# On the band gap and net spin moment per atom of crystals of space group Fm-3m

Calculations with SCAN in VASP 6.6.1 provide the band gap and net spin moment per atom of the 8 crystals of space group Fm-3m gathered in the table below. The geometries on which these values rest were obtained earlier by relaxation with r2SCAN. Unlike the other columns, the mean atomic mass requires no calculation of this kind, since it is fixed by the formula alone.

| crystal | mean atomic mass (u) | band gap (eV) | net moment per atom (μB) |
|---|---|---|---|
| Sr2TiRuO6 | 42 | 0.00 | 0.200 |
| Co7Pt | 76 | 0.00 | 1.690 |
| CoPt7 | 178 | 0.00 | 0.535 |
| ZrRuPb2O6 | 70 | 0.00 | 0.000 |
| Rb2CoF6 | 38 | 0.90 | 0.556 |
| Ba2NbFeO6 | 52 | 0.98 | 0.500 |
| Cs2CoF6 | 49 | 1.01 | 0.556 |
| HfVF6 | 43 | 2.34 | 0.375 |

No clear connection between the mean atomic mass and the net spin moment per atom can be made out in this table.